The table below contains 18 crystals of space group P6_3/mmc, together with their density and mean nearest-neighbour distance as calculated in SevenNet 0.13.0 with SevenNet-0. The mean atomic mass is given by the formula of each crystal and does not come from the calculations.

```json
[
  {"crystal": "Au2Bi", "mean atomic mass (u)": 201.0, "density (g/cm³)": 14.798, "mean nearest-neighbour distance (Å)": 2.96},
  {"crystal": "LiHg3", "mean atomic mass (u)": 152.2, "density (g/cm³)": 10.966, "mean nearest-neighbour distance (Å)": 3.06},
  {"crystal": "Pt2Sb3", "mean atomic mass (u)": 151.1, "density (g/cm³)": 10.972, "mean nearest-neighbour distance (Å)": 2.78},
  {"crystal": "Ag2AuSn3", "mean atomic mass (u)": 128.1, "density (g/cm³)": 8.941, "mean nearest-neighbour distance (Å)": 2.88},
  {"crystal": "Rh3Re", "mean atomic mass (u)": 123.7, "density (g/cm³)": 14.315, "mean nearest-neighbour distance (Å)": 2.67},
  {"crystal": "Ag", "mean atomic mass (u)": 107.9, "density (g/cm³)": 9.900, "mean nearest-neighbour distance (Å)": 2.95},
  {"crystal": "CeCuSn", "mean atomic mass (u)": 107.5, "density (g/cm³)": 7.658, "mean nearest-neighbour distance (Å)": 2.85},
  {"crystal": "CuAg3", "mean atomic mass (u)": 96.8, "density (g/cm³)": 9.712, "mean nearest-neighbour distance (Å)": 2.82},
  {"crystal": "Zr2TaC", "mean atomic mass (u)": 93.9, "density (g/cm³)": 9.133, "mean nearest-neighbour distance (Å)": 2.49},
  {"crystal": "Ru2Si", "mean atomic mass (u)": 76.7, "density (g/cm³)": 9.487, "mean nearest-neighbour distance (Å)": 2.50},
  {"crystal": "ZrZn3", "mean atomic mass (u)": 71.8, "density (g/cm³)": 7.220, "mean nearest-neighbour distance (Å)": 2.75},
  {"crystal": "WMo2N3", "mean atomic mass (u)": 69.6, "density (g/cm³)": 11.281, "mean nearest-neighbour distance (Å)": 2.18},
  {"crystal": "Mn3Ge", "mean atomic mass (u)": 59.4, "density (g/cm³)": 8.151, "mean nearest-neighbour distance (Å)": 2.52},
  {"crystal": "Zn3Al", "mean atomic mass (u)": 55.8, "density (g/cm³)": 5.907, "mean nearest-neighbour distance (Å)": 2.69},
  {"crystal": "CaHfO3", "mean atomic mass (u)": 53.3, "density (g/cm³)": 6.159, "mean nearest-neighbour distance (Å)": 2.14},
  {"crystal": "ZnMoN2", "mean atomic mass (u)": 47.3, "density (g/cm³)": 8.116, "mean nearest-neighbour distance (Å)": 2.14},
  {"crystal": "CaCuP", "mean atomic mass (u)": 44.9, "density (g/cm³)": 4.009, "mean nearest-neighbour distance (Å)": 2.57},
  {"crystal": "ScZn4InO7", "mean atomic mass (u)": 41.0, "density (g/cm³)": 5.306, "mean nearest-neighbour distance (Å)": 2.01}
]
```

Of all crystals listed, LiHg3 has the largest mean nearest-neighbour distance (3.06 Å), while ScZn4InO7 has the smallest (2.01 Å). As a general tendency, the mean atomic mass is higher where the mean nearest-neighbour distance is larger. The tendency does not hold for every pair. For Zn3Al, the mean nearest-neighbour distance is larger than for Zr2TaC (2.69 Å and 2.49 Å), but the mean atomic mass is lower (55.8 u and 93.9 u). Although the mean nearest-neighbour distance of Au2Bi (2.96 Å) is close to that of Ag (2.95 Å), their mean atomic mass differs clearly: 201.0 u against 107.9 u.